Crystals of space group P4/mmm: Debye temperature, density and Young's modulus

This brief covers 6 crystals of space group P4/mmm. Their Debye temperature, density and Young's modulus, as listed in the table, were calculated with r2SCAN+D3(BJ)-ATM in the unnamed plane-wave code.

| crystal | elastic Debye temperature (K) | density (g/cm³) | Young's modulus (GPa) |
|---|---|---|---|
| Ba2TaAlO6 | 561.29 | 7.5 | 291.93 |
| TiAl2Ag | 424.29 | 5.5 | 146.31 |
| KLaHf2O6 | 499.67 | 7.6 | 252.19 |
| Ba2AlSbO6 | 576.42 | 6.8 | 274.66 |
| Ba2NbAlO6 | 598.98 | 6.4 | 282.42 |
| ZrTaC2 | 650.12 | 10.3 | 507.43 |

The table shows a tendency for Young's modulus and Debye temperature to increase together: where the Young's modulus is higher, the Debye temperature is mostly higher. The tendency does not hold for Ba2TaAlO6 compared with Ba2AlSbO6. Although the Young's modulus of Ba2TaAlO6 is higher, 291.93 GPa as opposed to 274.66 GPa, its Debye temperature of 561.29 K is lower than the 576.42 K of Ba2AlSbO6. The highest Young's modulus in the table belongs to ZrTaC2 (507.43 GPa). The lowest belongs to TiAl2Ag (146.31 GPa).